**Computed mean nearest-neighbour distance and formation energy for a set of crystals that contain copper**

Listed below are 12 crystals that contain copper together with their mean nearest-neighbour distance and formation energy, as calculated with r2SCAN in VASP 6.6.1.

```
crystal     structure  mean nearest-neighbour distance (Å)  formation energy (eV/atom)
InCu2        P6_3/mmc                                2.583                      0.0614
Cu3AuSn4         C2/m                                2.606                     −0.0308
Cu3AuSn4        P-3m1                                2.620                     −0.0353
Cu2Pt2Te3S     I4/mmm                                2.614                     −0.0433
TlCuTe2         P-4m2                                2.667                     −0.1751
Cu3AgBr4        Pm-3m                                2.743                     −0.3099
GaCu2AgSe4      I-42m                                2.415                     −0.3465
ZnCuS4         P2_1/c                                2.180                     −0.3506
GaCuHg2S4        Aem2                                2.354                     −0.4478
Cu2O            Pn-3m                                1.843                     −0.5068
ZnCuSi2O6          R3                                1.812                     −2.1692
Al2CuO4        spinel                                1.914                     −2.5569
```

There is a general tendency for the mean nearest-neighbour distance to be larger where the formation energy is higher. The tendency breaks down for InCu2 and Cu3AgBr4: InCu2 has the higher formation energy of the two (0.0614 eV/atom against −0.3099 eV/atom), yet its mean nearest-neighbour distance (2.583 Å) is smaller than that of Cu3AgBr4 (2.743 Å). The formation energy is highest for InCu2 (0.0614 eV/atom) and lowest for Al2CuO4 (−2.5569 eV/atom).